Volume per atom and density across crystals of two elements

For this table we took 12 crystals of two elements and ran PBEsol calculations in CP2K 2026.2 to get their volume per atom and density. The mean atomic mass column came from the formulas, not from the calculations.

| crystal | mean atomic mass (u) | volume per atom (Å³) | density (g/cm³) |
|---|---|---|---|
| TiO (CsCl type) | 32 | 9.0 | 5.9 |
| SnO2 (rutile) | 50 | 12.7 | 6.6 |
| PbO2 (rutile) | 80 | 14.9 | 8.9 |
| SnO (P4/nmm) | 67 | 18.4 | 6.1 |
| SrC2 (Fmmm) | 37 | 18.7 | 3.3 |
| TaS2 (CdI2 type) | 82 | 18.7 | 7.2 |
| MoSe2 (P6_3/mmc) | 85 | 20.8 | 6.8 |
| TlF (C2/m) | 112 | 21.3 | 8.7 |
| TiTe (C2/m) | 88 | 21.9 | 6.7 |
| TlF (I4/mmm) | 112 | 22.1 | 8.4 |
| ZnSe (zinc blende) | 72 | 22.8 | 5.3 |
| HgTe (P1) | 164 | 27.6 | 9.9 |

We saw mean atomic mass follow volume per atom in the main, so that a larger volume per atom usually went with a higher mean atomic mass. ZnSe and MoSe2 were among the cases that broke the trend. With 22.8 Å³, ZnSe had a volume per atom that was larger than the 20.8 Å³ of MoSe2, and still its mean atomic mass of 72 u was lower than the 85 u of MoSe2.

SrC2 and PbO2 broke the pattern too: SrC2 had the larger volume per atom, 18.7 Å³ against 14.9 Å³, yet its mean atomic mass was lower, 37 u against 80 u. When we split the table, the 4 crystals that contain oxygen averaged a volume per atom of 13.8 Å³ and the rest one of 21.7 Å³.